**Calculated surface energy, work function and density of states near the Fermi level of films that contain selenium**

Listed are 8 films that contain selenium with their surface energy, work function and density of states near the Fermi level, as calculated with LDA in VASP 6.6.1.

```
crystal          crystal structure    film  surface energy (J/m²)  work function (eV)  DOS within 0.2 eV of the Fermi level (states/eV per atom)
PdSe2(001)                    Pa-3   6.1 Å                  0.427               5.212                                                       0.25
SeS(001)                    P4/mmm   8.2 Å                  0.312               5.403                                                       0.55
CuSe2(001)                    Pa-3   9.0 Å                  0.385               5.273                                                       0.65
NiSe(10-10)              NiAs type   6.3 Å                  0.695               5.195                                                       0.69
LaSe(110)                rock salt  10.6 Å                  1.120               2.713                                                       0.74
MnSe(001)                rock salt  12.8 Å                  0.476               4.369                                                       0.75
LuCoTeSe(11-20)               P3m1   5.6 Å                  1.056               4.054                                                       0.90
Mn3SeS2(010)                  Immm   7.3 Å                  0.570               4.238                                                       0.92
```

- In most cases the surface energy is lower where the work function is larger.
- The tendency does not hold for NiSe(10-10) and MnSe(001): the work function of NiSe(10-10) is larger (5.195 eV against 4.369 eV), while its surface energy is higher (0.695 J/m² against 0.476 J/m²).
- SeS(001) has the largest work function in the table, at 5.403 eV, and LaSe(110) the smallest, at 2.713 eV.